I calculated the band gaps of 10 crystals that contain cadmium with PBEsol, using FLEUR MaX-R8.1, and put the results in the table below. I didn't compute the mean atomic mass. It is simply worked out from the formula.

```
crystal    structure  mean atomic mass (u)  band gap (eV)
V2Cd2O7        Fd-3m                 39.88           1.47
CaZn2CdO4       Amm2                 43.41           0.82
Sc2CdS4       spinel                 47.22           0.80
ZnCdO2          P3m1                 52.45           0.00
CdSnO3           R3c                 55.82           0.73
V3CdN          Pm-3m                 55.85           0.00
CdNi4Ge        P-6m2                 69.97           0.00
Li2CdPb      Heusler                 83.37           0.00
Cd2HgS3         P3m1                 86.93           0.21
Cd2HgSeS2       P3m1                 94.75           0.00
```

As a rough trend, the entries with a larger band gap have a lower mean atomic mass. I'd point to Cd2HgS3 and ZnCdO2 as one exception. The band gap is 0.21 eV for Cd2HgS3 and 0.00 eV for ZnCdO2, while the mean atomic mass is 86.93 u for Cd2HgS3 and 52.45 u for ZnCdO2, so the mean atomic mass of Cd2HgS3 is higher despite its larger band gap.